We calculated the substitution energy and change in volume per atom of 14 nickel-doped crystals with SevenNet-l3i5, using SevenNet 0.13.0, and collected the results in the table below.

```
crystal    crystal structure                      defect  substitution energy (eV)  change in volume (%)
PdPtSi2               Pmn2_1  Ni-doped, cell of 32 atoms                     0.160                 -1.20
YPtBi           half-Heusler  Ni-doped, cell of 24 atoms                     1.044                 -1.50
Li3Au                  Fm-3m  Ni-doped, cell of 32 atoms                     1.751                 -2.44
Al4CuW                  Cmme  Ni-doped, cell of 36 atoms                    -0.782                 -0.66
Al4CuRu                 I422  Ni-doped, cell of 24 atoms                    -0.745                 -0.85
CoSi                   P2_13  Ni-doped, cell of 32 atoms                     0.329                  0.30
MnCu2SnS4              I-42m  Ni-doped, cell of 32 atoms                     0.245                 -0.32
GaN                 wurtzite  Ni-doped, cell of 36 atoms                     3.355                 -0.12
Al3Cu2                 P-3m1  Ni-doped, cell of 30 atoms                    -1.216                 -0.77
TaNbCo4                F-43m  Ni-doped, cell of 24 atoms                    -0.067                  0.04
Co8Si7Ge                  R3  Ni-doped, cell of 32 atoms                     0.281                  0.32
Be2Cu            cubic Laves  Ni-doped, cell of 24 atoms                    -0.814                 -0.96
MgCu2            cubic Laves  Ni-doped, cell of 24 atoms                    -0.200                 -0.82
AlCuIr                  Pmmm  Ni-doped, cell of 24 atoms                     0.246                 -0.72
```

For the change in volume per atom, the range runs from -2.44 % for Ni-doped Li3Au up to 0.32 % for Ni-doped Co8Si7Ge. The change in volume per atom does not follow the substitution energy in any obvious way here. The 3 crystals that contain cobalt have a mean change in volume per atom of 0.22 %, compared with -0.94 % for the others. These are neutral defects, and the energies refer to exchange of atoms with the pure elements.